Each row of the table is one of 8 crystals that contain phosphorus, with its elastic constant C33, mean nearest-neighbour distance, Young's modulus and formation energy as obtained from rev-vdW-DF2 calculations in Quantum ESPRESSO.

| crystal | structure | C33 (GPa) | mean nearest-neighbour distance (Å) | Young's modulus (GPa) | formation energy (eV/atom) |
|---|---|---|---|---|---|
| P2Te2Se | R-3m | 41.2 | 2.729 | 64.7 | 0.09 |
| PI3 | P6_3 | 14.1 | 2.516 | 16.5 | -0.37 |
| AlSnPS | P3m1 | 28.0 | 2.449 | 50.7 | -0.44 |
| AlSiPS | P3m1 | 32.6 | 2.307 | 57.1 | -0.58 |
| PBr3 | P6_3 | 10.1 | 2.272 | 11.2 | -0.59 |
| GaP | P-6m2 | 18.7 | 2.264 | 58.8 | 0.04 |
| PCl3 | P6_3 | 8.9 | 2.089 | 9.8 | -0.82 |
| BP | P6_3/mmc | 30.0 | 1.856 | 118.1 | -0.02 |

As a general tendency, the Young's modulus and the elastic constant C33 rise together: crystals whose Young's modulus is higher usually have a higher elastic constant C33. One exception is GaP compared with AlSnPS: its Young's modulus is higher, 58.8 GPa against 50.7 GPa, but its elastic constant C33 of 18.7 GPa is lower than the 28.0 GPa of AlSnPS.

Of the crystals in the table, P2Te2Se has the highest elastic constant C33, at 41.2 GPa, and PCl3 has the lowest, at 8.9 GPa. In the series PCl3 8.9 GPa, PBr3 10.1 GPa, PI3 14.1 GPa, only one element changes, moving down a group of the periodic table, and the elastic constant C33 rises at each step.